### Cadmium-doped crystals, calculated maximum atomic spin moment, substitution energy and gap between filled and empty levels

Set: 6 cadmium-doped crystals. Quantities: maximum atomic spin moment, substitution energy and gap between filled and empty levels. Source: r2SCAN calculations in GPAW.

| crystal | crystal structure | defect | max. spin moment of an atom (μB) | substitution energy (eV) | gap between filled and empty levels (eV) |
|---|---|---|---|---|---|
| KNa4Cl5 | R-3m | Cd-doped, cell of 30 atoms | 0.3 | 3.5 | 0.52 |
| Na2SO4 | Fddd | Cd-doped, cell of 28 atoms | 0.3 | 3.9 | 0.51 |
| NaCrSe2 | R-3m | Cd-doped, cell of 28 atoms | 3.0 | 1.9 | 0.26 |
| Al2InN3 | P3m1 | Cd-doped, cell of 36 atoms | 0.2 | 5.2 | 0.00 |
| NaBiF4 | R-3m | Cd-doped, cell of 24 atoms | 0.1 | 2.2 | 0.00 |
| BPO4 | I-4 | Cd-doped, cell of 30 atoms | 0.1 | 6.1 | 0.00 |

A larger maximum atomic spin moment usually goes with a larger gap between filled and empty levels in this table. The trend fails for Cd-doped NaCrSe2 against Cd-doped KNa4Cl5. Maximum atomic spin moment: 3.0 μB and 0.3 μB. Gap between filled and empty levels: 0.26 eV and 0.52 eV. The gap between filled and empty levels of Cd-doped NaCrSe2 is smaller despite the larger maximum atomic spin moment.

All defects are taken as neutral. Defect energies refer to exchange of atoms with the pure elements.